# Computed densities of crystals that contain tantalum

Calculations with PBE, performed in VASP 6.6.1, yield the densities of the 9 crystals that contain tantalum listed below. The column of mean atomic masses does not derive from the calculations. It follows from the composition given by the formula.

| crystal | mean atomic mass (u) | density (g/cm³) |
|---|---|---|
| K3TaO3 (Cmcm) | 49.5 | 3.54 |
| TaH3Br (Pm-3m) | 52.8 | 7.94 |
| LiTa (CsCl type) | 93.9 | 10.39 |
| TaBr5 (P1) | 96.7 | 3.41 |
| TaN (I4_1/amd) | 97.5 | 11.05 |
| TaAs3 (Pmmn) | 101.4 | 9.00 |
| ZrTa3Be (P4mm) | 128.6 | 11.49 |
| Ti3Ta5 (Amm2) | 131.0 | 12.13 |
| ScTa2 (CdI2 type) | 135.6 | 11.31 |

The mean atomic mass and the density tend to rise together across the table. Of TaBr5 and TaH3Br, it is TaBr5 that has the higher mean atomic mass (96.7 u, against 52.8 u for TaH3Br). Its density, however, is lower: 3.41 g/cm³ against 7.94 g/cm³. Comparing TaBr5 with TaH3Br, the heavier atoms of TaBr5 would raise its density, but its volume per atom of 47.1 Å³, compared with 11.0 Å³, lowers it by more. The lower density of TaBr5 results from this alone.

The densities obtained with PBE are usually slightly too low, since the volumes it gives are slightly larger than measured.